Table of volume per atom and formation energy for crystals of space group I-4m2 that contain oxygen

Below are 9 crystals of space group I-4m2 that contain oxygen, each with its volume per atom and formation energy as calculated with MACE-MPA-0 in MACE. These results say nothing about whether every crystal here can actually be made. Some exist only on paper.

| crystal | volume per atom (Å³) | formation energy (eV/atom) |
|---|---|---|
| Zn2CdO3 | 13.79 | −1.41 |
| SnSbO4 | 14.93 | −1.55 |
| NbRuO4 | 12.56 | −1.86 |
| Li2TiPbO4 | 12.86 | −2.11 |
| LaScAs2O8 | 13.84 | −2.42 |
| ZrTi2GeO8 | 12.06 | −2.66 |
| Zr2SiSnO8 | 12.63 | −2.82 |
| TiSiO4 | 10.33 | −2.93 |
| NaLiLu2O4 | 12.46 | −3.08 |

- Crystals with a larger volume per atom mostly have a higher formation energy too.
- Compare LaScAs2O8 and NbRuO4. The volume per atom of LaScAs2O8 is larger, 13.84 Å³ against 12.56 Å³, but its formation energy is lower: −2.42 eV/atom against −1.86 eV/atom.
- The volume per atom ranges from 10.33 Å³ for TiSiO4 up to 14.93 Å³ for SnSbO4.
- If we group by whether the crystals contain titanium, the 3 that do average 11.75 Å³ in volume per atom, and the others 13.37 Å³.